The table lists the formation energy and mean nearest-neighbour distance of 14 crystals of four elements, calculated with MACE-MPA-0 in MACE. The mean atomic mass is not a result of the calculations. It follows directly from the chemical formula.

\begin{tabular}{lrrrr}
\hline
crystal & structure & formation energy (eV/atom) & mean nearest-neighbour distance (Å) & mean atomic mass (u) \\
\hline
Ga4SbAs2P & Pm & -0.29 & 2.4619 & 73 \\
ZrFe6SiGe5 & P-6m2 & -0.31 & 2.4829 & 63 \\
Co2NiPtGe4 & Pm & -0.31 & 2.3852 & 83 \\
Hf2TiTaSi4 & Pmm2 & -0.40 & 2.6487 & 87 \\
Zn3HgTeS3 & Cm & -0.50 & 2.4424 & 78 \\
HfVNiSi2 & I-4m2 & -0.58 & 2.4443 & 69 \\
SrCu2B2O6 & I4/mcm & -2.05 & 1.5989 & 30 \\
Na2ZnSiO4 & Pc & -2.28 & 1.8593 & 25 \\
NaLiNb2O6 & R3m & -2.56 & 1.9761 & 31 \\
La2PtSiO6 & R-3 & -2.57 & 1.9861 & 60 \\
Sr2ScRuO6 & R-3 & -2.62 & 2.1096 & 42 \\
SrNbAl2O6 & R32 & -2.79 & 1.9710 & 33 \\
Sr2TaAlO6 & Fm-3m & -3.23 & 2.1083 & 48 \\
ZrHfTi2O8 & P2 & -3.40 & 1.9669 & 41 \\
\hline
\end{tabular}

For most crystals in the table, a higher formation energy corresponds to a larger mean nearest-neighbour distance. The trend is broken by SrCu2B2O6 and Sr2TaAlO6. With -2.05 eV/atom, SrCu2B2O6 has a higher formation energy than Sr2TaAlO6 with -3.23 eV/atom, but the mean nearest-neighbour distance of SrCu2B2O6 (1.5989 Å) is smaller than that of Sr2TaAlO6 (2.1083 Å). The highest formation energy in the table is that of Ga4SbAs2P, -0.29 eV/atom, and the lowest is that of ZrHfTi2O8, -3.40 eV/atom. The mean formation energy is -2.69 eV/atom for the 8 crystals that contain oxygen and -0.40 eV/atom for all other crystals in the table.